**Density of states near the Fermi level, work function and surface energy of films that contain oxygen**

Using Quantum ESPRESSO, the density of states near the Fermi level, work function and surface energy were calculated at the PBEsol level for 16 films that contain oxygen, and the values are summarised in the following table.

| crystal | crystal structure | film | DOS within 0.2 eV of the Fermi level (states/eV per atom) | work function (eV) | surface energy (J/m²) |
|---|---|---|---|---|---|
| AuO2(001) | I4_1/amd | 7.1 Å | 1.1 | 6.452 | 1.54 |
| NaLiO4(110) | P2/m | 7.6 Å | 1.0 | 4.782 | 0.22 |
| RuO2(100) | P4_2/mnm | 4.5 Å | 0.9 | 5.401 | 1.70 |
| Mo2As2O(0001) | R-3m | 12.6 Å | 0.9 | 4.804 | 0.75 |
| NbO(110) | Pm-3m | 4.0 Å | 0.8 | 3.193 | 2.92 |
| TiNbO4(010) | Cmmm | 6.8 Å | 0.7 | 4.114 | 0.63 |
| CdCoO2(10-10) | R-3m | 4.4 Å | 0.6 | 4.630 | 0.84 |
| IrO2(110) | rutile | 12.6 Å | 0.6 | 6.016 | 1.70 |
| V2O3(0001) | R-3c | 9.5 Å | 0.6 | 3.310 | 1.88 |
| NbVO4(100) | I-4m2 | 7.7 Å | 0.5 | 4.414 | 0.77 |
| TiIrO4(010) | Cmmm | 12.9 Å | 0.5 | 5.898 | 0.96 |
| LiNiO2(100) | C2/m | 7.1 Å | 0.5 | 6.420 | 1.17 |
| YCrO4(001) | I4_1/a | 8.4 Å | 0.4 | 4.854 | 0.71 |
| Co3PdPt2O6(010) | C2/m | 12.7 Å | 0.4 | 4.690 | 1.81 |
| AlInCO(11-20) | P3m1 | 8.5 Å | 0.2 | 4.404 | 1.16 |
| LiVO2(11-20) | R-3m | 5.5 Å | 0.1 | 3.373 | 1.29 |

No clear relationship between the density of states near the Fermi level and the work function is apparent in this table. Of the crystals considered, AuO2(001) has the highest density of states near the Fermi level, at 1.1 states/eV per atom, whereas LiVO2(11-20), at 0.1 states/eV per atom, has the lowest.